Calculations with r2SCAN+rVV10 in VASP supplied the density of states near the Fermi level and volume per atom of the 9 crystals of two elements shown in the table. The mean atomic mass is given by the composition alone and requires no calculation of the crystal.

\begin{tabular}{lrrrr}
\hline
crystal & structure & DOS within 0.2 eV of the Fermi level (states/eV per atom) & volume per atom (Å³) & mean atomic mass (u) \\
\hline
YCl & R-3m & 1.71 & 27.952 & 62.18 \\
CdPt3 & Cu3Au type & 0.88 & 15.991 & 174.41 \\
MnRh & CsCl type & 0.82 & 13.726 & 78.92 \\
YS & rock salt & 0.44 & 20.903 & 60.48 \\
Ag3Pd & P-6m2 & 0.33 & 16.404 & 107.51 \\
RuSe4 & C2/m & 0.27 & 21.240 & 83.39 \\
AlCu & P4/mmm & 0.27 & 12.895 & 45.26 \\
Al2Cu & P4/mmm & 0.26 & 15.773 & 39.17 \\
LaBi & rock salt & 0.09 & 36.514 & 173.94 \\
\hline
\end{tabular}

The density of states near the Fermi level does not follow the mean atomic mass in any evident manner here. The mean atomic mass hardly distinguishes CdPt3 from LaBi, at 174.41 u and 173.94 u, whereas the density of states near the Fermi level differs clearly: 0.88 states/eV per atom against 0.09 states/eV per atom.